## Values of volume per atom and density across crystals of space group R3c

Below are calculated volume per atom and density for 14 crystals of space group R3c. The method throughout is SevenNet-l3i5+D3(BJ), and the code is SevenNet. Keep in mind that the mean atomic mass is fixed by the formula and is not an output of the calculations.

```
crystal	mean atomic mass (u)	volume per atom (Å³)	density (g/cm³)
ScInO3	41.55	12.4	5.579
AlGaO3	28.94	9.2	5.219
AlBiO3	56.79	11.0	8.564
LiNbO3	29.57	10.8	4.561
LaBiO3	79.18	16.9	7.779
GaBiO3	65.34	12.2	8.923
MgSiO3	20.08	8.4	3.955
Cu3AsSe3	71.78	18.7	6.360
ZnGeO3	37.20	9.8	6.323
AlInO3	37.96	10.3	6.099
ScGaO3	32.54	10.8	5.016
Na3AsSe3	54.40	23.9	3.783
GaInO3	46.51	11.3	6.843
ZrZnO3	40.92	11.9	5.692
```

Of all the entries, GaBiO3 has the highest density, at 8.923 g/cm³, and Na3AsSe3 has the lowest, at 3.783 g/cm³. If you sort by density, you will see the mean atomic mass climb along with it for most of the crystals, though not for every one.

An exception to watch for is ZnGeO3. Its density of 6.323 g/cm³ is above the 3.783 g/cm³ of Na3AsSe3, and still its mean atomic mass (37.20 u) is lower than that of Na3AsSe3 (54.40 u). The lower density of Na3AsSe3 compared with ZnGeO3, despite its heavier atoms, comes from the room they take up: 23.9 Å³ per atom against 9.8 Å³. Density is the mean atomic mass divided by the volume per atom, so nothing else is needed to explain it. For Cu3AsSe3 the density is 6.360 g/cm³ and the mean atomic mass is 71.78 u. For ZnGeO3 the density is almost the same, 6.323 g/cm³, but the mean atomic mass is 37.20 u. For the 3 entries that contain bismuth, the mean density comes to 8.422 g/cm³. For all other entries it is 5.403 g/cm³.